Survey of shear modulus, mean nearest-neighbour distance and elastic constant C33 across crystals of three elements

The shear modulus, mean nearest-neighbour distance and elastic constant C33 tabulated here were calculated for 10 crystals of three elements. The calculations used SevenNet-l3i5+D3(BJ) and were run in SevenNet 0.13.0.

| crystal | structure | shear modulus (GPa) | mean nearest-neighbour distance (Å) | C33 (GPa) |
|---|---|---|---|---|
| AlIn3N4 | P3m1 | 57.2 | 2.06 | 253.7 |
| ZrTiS4 | P-3m1 | 29.4 | 2.49 | 50.8 |
| AlIn3As4 | P3m1 | 22.6 | 2.58 | 97.3 |
| Li3AgCl4 | R-3m | 13.2 | 2.56 | 70.2 |
| Ga2CS | R3m | 47.1 | 2.06 | 204.6 |
| NaAsSe2 | R-3m | 22.8 | 2.78 | 65.0 |
| Sn2I3Br | P3m1 | 4.9 | 3.12 | 15.5 |
| ScInO3 | R3m | 55.0 | 2.09 | 250.7 |
| AlIn3P4 | P3m1 | 33.5 | 2.48 | 128.3 |
| ScInN2 | P4/mmm | 102.8 | 2.28 | 308.1 |

There is a general tendency for the elastic constant C33 to be higher where the shear modulus is higher, although the pattern is not strict. ZrTiS4 and AlIn3As4 illustrate an exception: the shear modulus of ZrTiS4 (29.4 GPa) is higher than that of AlIn3As4 (22.6 GPa), but the elastic constant C33 of ZrTiS4 (50.8 GPa) is lower than that of AlIn3As4 (97.3 GPa). Along the series AlIn3N4 253.7 GPa, AlIn3P4 128.3 GPa, AlIn3As4 97.3 GPa, in which a single element is replaced by the one below it in the same group, the elastic constant C33 falls at every step. In terms of elastic constant C33, ScInN2 (308.1 GPa) and Sn2I3Br (15.5 GPa) mark the two ends of the range. A mean elastic constant C33 of 207.6 GPa is found for the 5 crystals that contain indium, and one of 81.2 GPa for those that do not.